# Defect formation energy, outward shift of the neighbours and maximum shift of a host atom for point defects in crystals that contain magnesium: calculated values

We computed defect formation energy, outward shift of the neighbours and maximum shift of a host atom with PET-OMAD-S in UPET for 10 point defects in crystals that contain magnesium, and the table gives the results.

```
crystal      crystal structure                                                             defect  defect formation energy (eV)  mean outward shift of neighbours (Å)  max. shift of a host atom (Å)
MgZnCd4S6                 P3m1                          S vacancy (site 2 of 6), cell of 35 atoms                          2.52                                -0.457                          0.687
Mg4ZnCdAs4                  P1  Cd-on-As antisite (next to 1 Cd, 4 Mg and 2 Zn), cell of 30 atoms                          1.95                                 0.073                          0.369
MgTi2GeO6                   R3                                       Ge vacancy, cell of 39 atoms                         -0.67                                 0.074                          0.357
MgZnTe2                   P3m1                                       Mg vacancy, cell of 35 atoms                          3.10                                -0.290                          0.328
MgAu                 CsCl type                                Mg-on-Au antisite, cell of 32 atoms                          2.08                                 0.106                          0.133
Mg4P2Se                 P4/mmm                Mg vacancy (next to 2 P and 2 Se), cell of 27 atoms                          1.93                                 0.101                          0.126
MgZn2              cubic Laves                                       Mg vacancy, cell of 23 atoms                          1.06                                -0.025                          0.123
MgZnCdHgTe4                I-4                                Zn-on-Mg antisite, cell of 32 atoms                          0.84                                -0.117                          0.119
SrCa3Mg8                  P3m1                         Mg vacancy (site 4 of 4), cell of 35 atoms                          0.98                                -0.012                          0.063
MgIr2Si                Heusler                                Ir-on-Mg antisite, cell of 32 atoms                          2.66                                 0.003                          0.014
```

Sorting the table by defect formation energy does not bring the outward shift of the neighbours into any clear order. If we split the table, the 5 crystals that contain zinc average -0.163 Å in outward shift of the neighbours, the remaining ones 0.054 Å. The largest outward shift of the neighbours in the table belongs to the Mg-on-Au antisite in MgAu (0.106 Å), the smallest to the S vacancy in MgZnCd4S6 (-0.457 Å).

The defects are neutral, and their energies are for atoms exchanged with the pure elements.